### Results for tin-doped crystals: substitution energy, change in volume per atom, density of states near the Fermi level and distance to the site's neighbours

For 8 tin-doped crystals, the substitution energy, change in volume per atom, density of states near the Fermi level and distance to the site's neighbours were calculated with r2SCAN+D3(BJ) using the unnamed code. The results are tabulated below.

| crystal | crystal structure | defect | substitution energy (eV) | change in volume (%) | DOS within 0.4 eV of the Fermi level (states/eV per atom) | mean distance to neighbours (Å) |
|---|---|---|---|---|---|---|
| InHg | R-3m | Sn-doped, +2.4% biaxial strain in the (0001) plane, cell of 32 atoms | 0.3 | −0.21 | 0.41 | 3.03 |
| Bi3Se4 | R-3m | Sn-doped, cell of 28 atoms | −0.6 | −0.07 | 0.32 | 3.04 |
| Ba2MgGa7 | P-4m2 | Sn-doped, cell of 40 atoms | −0.1 | 0.60 | 0.26 | 2.76 |
| Hf5NbC6 | P-3m1 | Sn-doped, cell of 48 atoms | 5.4 | 0.77 | 0.16 | 2.32 |
| AlP | NiAs type | Sn-doped, cell of 72 atoms | 1.7 | 1.01 | 0.15 | 2.61 |
| Ti2GaC | P6_3/mmc | Sn-doped, cell of 32 atoms | −0.2 | 1.13 | 0.33 | 2.96 |
| HfTaNbC3 | I4mm | Sn-doped, cell of 30 atoms | 5.3 | 1.16 | 0.27 | 2.29 |
| Zr2Ti3N5 | R-3m | Sn-doped, cell of 40 atoms | 6.7 | 1.69 | 0.39 | 2.17 |

Sn-doped Zr2Ti3N5 had the highest substitution energy, at 6.7 eV, and Sn-doped Bi3Se4 the lowest, at −0.6 eV. Crystals with a larger distance to the site's neighbours mostly had a lower substitution energy. Sn-doped InHg (distance to the site's neighbours 3.03 Å, substitution energy 0.3 eV) and Sn-doped Ba2MgGa7 (distance to the site's neighbours 2.76 Å, substitution energy −0.1 eV) did not fit: the crystal with the larger distance to the site's neighbours had the higher substitution energy. The defects were neutral, and their energies refer to atoms exchanged with the pure elements.